We report here the band gap, formation energy, density and mean nearest-neighbour distance of 14 crystals that contain oxygen, each calculated with rev-vdW-DF2 in VASP 6.6.1.

```
crystal    structure  band gap (eV)  formation energy (eV/atom)  density (g/cm³)  mean nearest-neighbour distance (Å)
Mn2P2CO2        C2/m           0.00                      -0.420              4.1                               1.8250
Co2SeI2O        Pmm2           0.00                      -0.442              6.3                               2.3906
SiPbCO          P3m1           0.00                      -0.473              7.5                               1.9442
Ga2SeSO        P-6m2           0.00                      -0.755              5.3                               2.3191
H2O           C222_1           4.96                      -1.016              1.2                               1.0775
ZnCuSnO3        P4mm           0.00                      -1.032              5.4                               2.0253
CdGe2SnO4       I4mm           0.25                      -1.200              5.8                               2.0952
ZnSnPb2O5       P3m1           0.00                      -1.235              7.8                               2.1567
BaCdTeO         Cmcm           0.79                      -1.503              6.3                               2.5350
Sn3O4         P2_1/c           2.04                      -1.615              5.9                               2.0929
AlCoBi2O6       Pmm2           0.17                      -1.713              7.8                               1.9309
ScAlSb2O6       Pmm2           0.86                      -2.337              5.4                               1.9488
PbTiO3           R3m           2.13                      -2.545              8.1                               2.0062
ZrWMoO8         P3m1           3.22                      -2.560              4.6                               1.8030
```

A larger band gap mostly goes together with a lower formation energy. For H2O and AlCoBi2O6, the trend does not hold: the band gap is 4.96 eV for H2O and 0.17 eV for AlCoBi2O6, whereas the formation energy is -1.016 eV/atom and -1.713 eV/atom, respectively, so the formation energy of H2O is higher.